The table below gives the mean nearest-neighbour distance and surface energy of 14 films that contain selenium. All values were obtained from MACE-MPA-0 calculations carried out in MACE.

| crystal | crystal structure | film | mean nearest-neighbour distance (Å) | surface energy (J/m²) |
|---|---|---|---|---|
| Pt3Te2Se4(100) | C2/m | 13.4 Å | 2.540 | 0.623 |
| CoPdSeO(11-20) | R3m | 4.8 Å | 2.065 | 0.468 |
| NaInSe2(11-20) | R-3m | 4.0 Å | 2.703 | 0.201 |
| NaCrSe2(11-20) | R-3m | 3.7 Å | 2.548 | 0.392 |
| MgPbSeS(11-20) | R3m | 4.0 Å | 2.569 | 0.179 |
| Mg2CdSeS2(010) | Cmc2_1 | 10.7 Å | 2.459 | 0.413 |
| Cd3Se2S(010) | Cmc2_1 | 3.7 Å | 2.541 | 0.199 |
| MgCdSe2(110) | I-42d | 17.0 Å | 2.595 | 0.356 |
| Zn2BeSeS2(010) | Imm2 | 11.1 Å | 2.209 | 0.447 |
| Li2Se(110) | antifluorite | 4.3 Å | 2.481 | 0.413 |
| Sb4Te3Se3(010) | C2/m | 6.2 Å | 2.725 | 0.300 |
| FeAsSe(010) | P2_1/c | 8.7 Å | 2.302 | 0.934 |
| SnPbTeSe(11-20) | R3m | 4.5 Å | 2.844 | 0.137 |
| Zn2SeS(11-20) | R3m | 4.0 Å | 2.314 | 0.263 |

The largest mean nearest-neighbour distance in the table is that of SnPbTeSe(11-20) (2.844 Å), and the smallest is that of CoPdSeO(11-20) (2.065 Å). Crystals with a larger mean nearest-neighbour distance generally have a lower surface energy. The comparison of Pt3Te2Se4(100) with Zn2SeS(11-20) runs counter to this trend. Although Pt3Te2Se4(100) has the larger mean nearest-neighbour distance of the two (2.540 Å against 2.314 Å), its surface energy is higher (0.623 J/m² against 0.263 J/m²). Although their mean nearest-neighbour distances are nearly equal, at 2.540 Å for Pt3Te2Se4(100) and 2.569 Å for MgPbSeS(11-20), the two crystals differ markedly in surface energy: 0.623 J/m² against 0.179 J/m².